Calculated density, formation energy and mean nearest-neighbour distance of crystals that contain tellurium

Below are calculated values for 12 crystals that contain tellurium. The table gives the density, formation energy and mean nearest-neighbour distance, computed with PBEsol in VASP. The calculations do not give the mean atomic mass. It is derived from the formula of each crystal.

| crystal | density (g/cm³) | mean atomic mass (u) | formation energy (eV/atom) | mean nearest-neighbour distance (Å) |
|---|---|---|---|---|
| GeSb2Te2S2 (I-4m2) | 5.9 | 90.8 | -0.033 | 2.767 |
| Ga3Te2S (P-3m1) | 6.2 | 82.7 | -0.255 | 2.763 |
| Al2TeSe2 (P1) | 4.2 | 67.9 | -0.650 | 2.420 |
| Sc2TeSe (R-3m) | 5.6 | 74.1 | -1.435 | 2.736 |
| Zn3Cd2Te2Se3 (R3m) | 5.6 | 91.3 | -0.486 | 2.540 |
| Sn2TeS (R-3m) | 6.1 | 99.3 | -0.358 | 2.954 |
| Zn4Te3Se (Pm-3m) | 6.9 | 90.4 | -0.195 | 2.788 |
| ScPb2PTe6 (Fm-3m) | 6.8 | 125.6 | -0.020 | 2.855 |
| Bi3SbTe3Se3 (Cm) | 7.5 | 136.8 | -0.260 | 2.931 |
| Cu2HgSnTe4 (Aem2) | 6.7 | 119.6 | -0.107 | 2.612 |
| KGaTe2 (I-42d) | 4.3 | 91.0 | -0.623 | 2.831 |
| AgIrTe4 (P2_1/c) | 9.1 | 135.1 | -0.170 | 2.678 |

- In general, a higher mean atomic mass goes with a higher density.
- Sn2TeS and Zn4Te3Se go against this. Sn2TeS has a higher mean atomic mass (99.3 u against 90.4 u), yet its density is lower (6.1 g/cm³ against 6.9 g/cm³).
- Sn2TeS is less dense than Zn4Te3Se, although its atoms are heavier. They take up more room. The volume per atom is 27.13 Å³ for Sn2TeS and 21.68 Å³ for Zn4Te3Se.